## A look at effective electron mass and band gap across crystals of two elements

Below you'll find the effective electron mass and band gap of 9 crystals of two elements. Everything was calculated in GPAW 26.7.0 at the TASK level. The atomic positions and cells were relaxed with r2SCAN first. Just to be clear, the mean atomic mass comes from the formula, not from the calculations.

\begin{tabular}{lrrrr}
\hline
crystal & structure & electron mass (mₑ) & mean atomic mass (u) & band gap (eV) \\
\hline
BP & zinc blende & 0.29 & 21 & 1.5 \\
K3Sb & P6\_3/mmc & 0.30 & 60 & 2.2 \\
AlP & wurtzite & 0.32 & 29 & 3.0 \\
GaN & wurtzite & 0.20 & 42 & 3.1 \\
Li2Te & antifluorite & 0.35 & 47 & 4.0 \\
SrS & rock salt & 0.43 & 60 & 4.1 \\
K2O & antifluorite & 0.50 & 31 & 4.4 \\
K2Te & antifluorite & 0.39 & 69 & 4.7 \\
K2Se & antifluorite & 0.42 & 52 & 4.7 \\
\hline
\end{tabular}

There's a general trend here: the larger the band gap, the larger the effective electron mass, more or less. It doesn't hold for GaN compared with K3Sb. Its band gap is larger (3.1 eV against 2.2 eV), yet its effective electron mass, at 0.20 mₑ, is smaller than that of K3Sb, at 0.30 mₑ.